Computed minimum direct gap, volume per atom and density of crystals that contain phosphorus

The following table gives the minimum direct gap, volume per atom and density of 7 crystals that contain phosphorus. The values are results of rVV10 calculations carried out in VASP.

| crystal | structure | minimum direct gap (eV) | volume per atom (Å³) | density (g/cm³) |
|---|---|---|---|---|
| BPO4 | I-4 | 7.26 | 10.6 | 2.753 |
| BP | wurtzite | 2.84 | 11.9 | 2.922 |
| PH2C8SF3 | P-1 | 1.61 | 12.1 | 1.993 |
| GaP | wurtzite | 1.19 | 21.1 | 3.958 |
| SnPBr | P3m1 | 0.94 | 27.6 | 4.604 |
| PTeS2 | P1 | 0.85 | 29.1 | 3.179 |
| GaInP2 | P-4m2 | 0.52 | 23.8 | 4.295 |

The volume per atom and the minimum direct gap broadly run against each other: crystals whose volume per atom is larger mostly have a smaller minimum direct gap. A departure from this is found for SnPBr and GaInP2. Although the volume per atom of SnPBr is larger (27.6 Å³ versus 23.8 Å³), its minimum direct gap is larger (0.94 eV versus 0.52 eV). No crystal in the table exceeds PTeS2 in volume per atom (29.1 Å³), and none falls below BPO4 (10.6 Å³).